Here we look at 10 crystals of four elements. Their mean nearest-neighbour distance and density of states near the Fermi level were calculated with PBEsol, using VASP 6.6.1, and are given in the table. We did not need any calculation for the mean atomic mass, because it comes straight from the formula.

| crystal | structure | mean atomic mass (u) | mean nearest-neighbour distance (Å) | DOS within 0.2 eV of the Fermi level (states/eV per atom) |
|---|---|---|---|---|
| LiTlCuAu | F-43m | 118.0 | 2.742 | 0.3 |
| In2NiAuPd2 | P3m1 | 116.4 | 2.678 | 0.4 |
| In3Au3As2N2 | P4mm | 111.3 | 2.337 | 0.3 |
| AlBiSbAs | R3m | 108.2 | 2.870 | 0.5 |
| PdIrSiGe | Pm | 99.8 | 2.439 | 0.2 |
| Al3CuPtIr | P4mm | 88.6 | 2.591 | 0.3 |
| AlNiCuRh | P4mm | 63.0 | 2.482 | 0.7 |
| MnCoRuSi | F-43m | 60.8 | 2.478 | 0.5 |
| Nb4Si2CN | P-3m1 | 56.7 | 2.297 | 0.4 |
| TiSiSnC | Pmm2 | 51.7 | 2.133 | 0.7 |

In general, the mean nearest-neighbour distance and the mean atomic mass go up together, although not in every case. One case that goes against this is Al3CuPtIr compared with In3Au3As2N2. With a mean nearest-neighbour distance of 2.591 Å against 2.337 Å, Al3CuPtIr has the larger mean nearest-neighbour distance, but its mean atomic mass of 88.6 u is lower than the 111.3 u of In3Au3As2N2. AlBiSbAs and In2NiAuPd2 also break the pattern: AlBiSbAs has the larger mean nearest-neighbour distance (2.870 Å against 2.678 Å), yet its mean atomic mass of 108.2 u is lower than the 116.4 u of In2NiAuPd2. The largest mean nearest-neighbour distance we found belongs to AlBiSbAs, at 2.870 Å. The smallest belongs to TiSiSnC, at 2.133 Å.